For 6 point defects in crystals that contain carbon, the change in volume per atom and distance to the site's neighbours were calculated with PW91 in SIESTA. The results are given below.

| crystal | crystal structure | defect | change in volume (%) | mean distance to neighbours (Å) |
|---|---|---|---|---|
| Y3C2I | P-3m1 | P-doped, cell of 24 atoms | 2.7 | 2.71 |
| Hf4NbC5 | I4/mmm | 20% O | -0.3 | 2.35 |
| CaH2CClO3 | C2/m | Br-doped, cell of 32 atoms | 1.3 | 2.17 |
| Si4PbC5 | I-4 | 20% N | -0.7 | 1.97 |
| SiC | P3m1 | 5% B | 1.1 | 1.97 |
| CaC2 | C2/c | N-doped, cell of 24 atoms | -2.0 | 1.22 |

The change in volume per atom ranges from -2.0 % for N-doped CaC2 to 2.7 % for P-doped Y3C2I. There is a positive tendency: where the distance to the site's neighbours is larger, the change in volume per atom is usually larger. Hf4NbC5 with 20% O is an exception to this: its distance to the site's neighbours is larger than that of Br-doped CaH2CClO3 (2.35 Å against 2.17 Å), yet its change in volume per atom is smaller (-0.3 % against 1.3 %).